Table of density, band gap and formation energy for crystals that contain gallium

We calculate the density, band gap and formation energy of 8 crystals that contain gallium with r2SCAN+D3(BJ), using VASP, and collect the results in the table below.

| crystal | density (g/cm³) | band gap (eV) | formation energy (eV/atom) |
|---|---|---|---|
| ZnGa2SiO6 (P-6m2) | 5.29 | 0.00 | −2.015 |
| ZnGa2SnO6 (P-6m2) | 6.10 | 0.00 | −1.583 |
| Ga5InSe9 (P31m) | 5.72 | 0.00 | −0.540 |
| GaInSe2 (P4/mmm) | 6.30 | 0.00 | −0.473 |
| Ga3Tl3TeSe5 (Cm) | 6.50 | 0.49 | −0.432 |
| GaInTe2 (P3m1) | 5.52 | 0.62 | −0.415 |
| GaSb3Te2Se3S (Cm) | 5.76 | 0.49 | −0.268 |
| GaTe (zinc blende) | 4.76 | 0.00 | 0.005 |

The density is highest for Ga3Tl3TeSe5, at 6.50 g/cm³, and lowest for GaTe, at 4.76 g/cm³. The density goes up and down with no clear dependence on the band gap. If you average the density over the 4 crystals that contain selenium, you get 6.07 g/cm³. For the remaining crystals you get 5.42 g/cm³. These calculations do not tell us whether all of these crystals can be made. Some of them exist only on paper.